### Minimum direct gap, effective electron mass, volume per atom and maximum zone-centre phonon frequency without LO shift of crystals of four elements

For 7 crystals of four elements, the table gives the minimum direct gap, effective electron mass, volume per atom and maximum zone-centre phonon frequency without LO shift, as calculated with PBE in GPAW 26.7.0.

| crystal | structure | minimum direct gap (eV) | electron mass (mₑ) | volume per atom (Å³) | max. phonon at Γ, no LO shift (cm⁻¹) |
|---|---|---|---|---|---|
| Mg2ZnCdO4 | P4mm | 1.76 | 0.24 | 11.0 | 552 |
| BaSrZr2O6 | Imm2 | 3.53 | 0.66 | 14.6 | 761 |
| MgCdSeS | Pmm2 | 1.59 | 0.17 | 26.2 | 319 |
| AlIn2As2P | P3m1 | 0.35 | 0.03 | 26.4 | 350 |
| KNa2SbCl6 | P4/m | 1.27 | 0.26 | 32.0 | 332 |
| BaSr2AsP | P4mm | 1.26 | 0.28 | 41.8 | 247 |
| Rb2SnI3Br3 | Fmm2 | 0.51 | 0.30 | 42.1 | 192 |

In most cases, the crystal with the larger volume per atom has the smaller minimum direct gap. This does not hold for BaSr2AsP and AlIn2As2P. The volume per atom of BaSr2AsP, 41.8 Å³, exceeds the 26.4 Å³ of AlIn2As2P, but the minimum direct gap of BaSr2AsP is larger: 1.26 eV against 0.35 eV.